For 13 crystals that contain sulfur, the table gives the formation energy and density of states near the Fermi level as calculated with PBE. The calculations were run in GPAW. It should be kept in mind that some of these crystals exist only on paper, and calculations of this kind cannot show whether all of them can be made.

```
crystal            structure  formation energy (eV/atom)  DOS within 0.2 eV of the Fermi level (states/eV per atom)
FeS              zinc blende                       -0.28                                                       0.76
Zn4As2S               P4/mmm                        0.01                                                       0.31
TiMoS5                    Pm                       -0.47                                                       0.60
WMoS6                   P4mm                       -0.10                                                       0.26
NbSO                    Cmmm                       -1.66                                                       0.53
Ca2Zr2Se5S              Amm2                       -1.38                                                       0.12
GaCuS2                  P3m1                       -0.49                                                       0.15
HfMoS5                    Pm                       -0.59                                                       0.42
Mg4As2S               P4/mmm                       -0.56                                                       0.41
Zr2P2S                 P-3m1                       -0.96                                                       0.30
Sn2Te2SeS                 Pm                       -0.17                                                       0.35
YFeS3       cubic perovskite                       -0.77                                                       0.82
Sr2TaS2O2               Imm2                       -2.13                                                       0.40
```

There is no clear connection here between the density of states near the Fermi level and the formation energy. The formation energy ranges from -2.13 eV/atom for Sr2TaS2O2 to 0.01 eV/atom for Zn4As2S.